### Screening of crystals of space group R-3 by refractive index and birefringence

The table below lists the refractive index and birefringence of 8 crystals of space group R-3, all calculated with PBEsol in the unnamed plane-wave code.

| crystal | long-wavelength refractive index | birefringence, extraordinary less ordinary index |
|---|---|---|
| LiNbO3 | 2.12 | -0.42 |
| KNbO3 | 1.96 | -0.35 |
| KTaO3 | 1.89 | -0.28 |
| LiAsO3 | 1.90 | -0.23 |
| SrTiO3 | 2.16 | -0.21 |
| La2MgHfO6 | 2.19 | -0.11 |
| La2AlInO6 | 2.20 | -0.09 |
| Na2TaNbO6 | 2.39 | 0.03 |

At the top of the range, the birefringence of Na2TaNbO6 is highest, at 0.03. At the bottom sits LiNbO3, with -0.42. As a rule, though not without exceptions, a crystal with a higher birefringence in this table also has a higher refractive index. Not every crystal fits, though. KTaO3 has a birefringence of -0.28 against -0.42 for LiNbO3, but its refractive index, at 1.89, is lower than the 2.12 of LiNbO3.